Calculated transverse speed of sound, estimated Vickers hardness and Poisson's ratio for crystals that contain arsenic

Each row holds one of 12 crystals that contain arsenic, with its transverse speed of sound, estimated Vickers hardness and Poisson's ratio as calculated by PET-OMat-S in UPET.

```
crystal,structure,transverse speed of sound (km/s),estimated Vickers hardness (GPa),Poisson's ratio
AlGa2In3As6,P1,2.43,4,0.266
AlGaSbAs,Pm,2.66,5,0.250
Ga2In3Sb4As,Imm2,2.01,3,0.274
In6Sb5As,Cm,1.84,3,0.301
Ga2InAs2P,Imm2,2.65,5,0.261
In2SbAs,Pmn2_1,2.02,3,0.278
Ga5BSb5As,Pmm2,2.13,4,0.297
Al2InAs2P,I-4m2,2.97,5,0.270
AlGaInAs3,Pm,2.64,5,0.259
In2AsP,Pmn2_1,2.38,4,0.272
Al4As2PN,Cm,3.84,7,0.259
Al3Ga2In3As2P6,P1,3.08,6,0.264
```

In6Sb5As has the highest Poisson's ratio in the table, at 0.301, and AlGaSbAs has the lowest, at 0.250. In most cases, a crystal whose Poisson's ratio is higher has a lower estimated Vickers hardness.

Al3Ga2In3As2P6 and AlGaSbAs run against this tendency: Al3Ga2In3As2P6 has the higher Poisson's ratio (0.264 against 0.250), yet its estimated Vickers hardness is higher (6 GPa against 5 GPa). Ga5BSb5As and Ga2In3Sb4As give another counterexample. Compared with Ga2In3Sb4As, Ga5BSb5As shows a higher Poisson's ratio (0.297 versus 0.274) together with a higher estimated Vickers hardness (4 GPa versus 3 GPa). The 6 crystals that contain aluminium have a mean Poisson's ratio of 0.261. The others average 0.281.